The table below lists 9 crystals that contain beryllium with their formation energy and band gap, all calculated with PBEsol in Quantum ESPRESSO 7.5.

| crystal | structure | formation energy (eV/atom) | band gap (eV) |
|---|---|---|---|
| MgBe3O4 | Pm | -2.6815 | 5.487 |
| MgBeO2 | P3m1 | -2.5527 | 4.525 |
| BeAg2SiO4 | Pc | -1.7719 | 0.960 |
| BeCd2SeS2 | Imm2 | -0.7038 | 1.508 |
| BeFeCoSi | F-43m | -0.5768 | 0.000 |
| BeReN2 | P6_3/mmc | -0.2329 | 0.000 |
| Ta2Be | I4/mcm | -0.1482 | 0.000 |
| BeCdSn2As4 | I-42m | -0.1152 | 0.000 |
| Be4GaRe | F-43m | -0.0526 | 0.000 |

Of all entries, Be4GaRe has the highest formation energy (-0.0526 eV/atom), while the formation energy of MgBe3O4 is lowest (-2.6815 eV/atom). There is a tendency for the band gap to be smaller where the formation energy is higher. An exception to this is BeCd2SeS2 compared with BeAg2SiO4. Its formation energy is higher (-0.7038 eV/atom against -1.7719 eV/atom), and still its band gap (1.508 eV) is larger than that of BeAg2SiO4 (0.960 eV).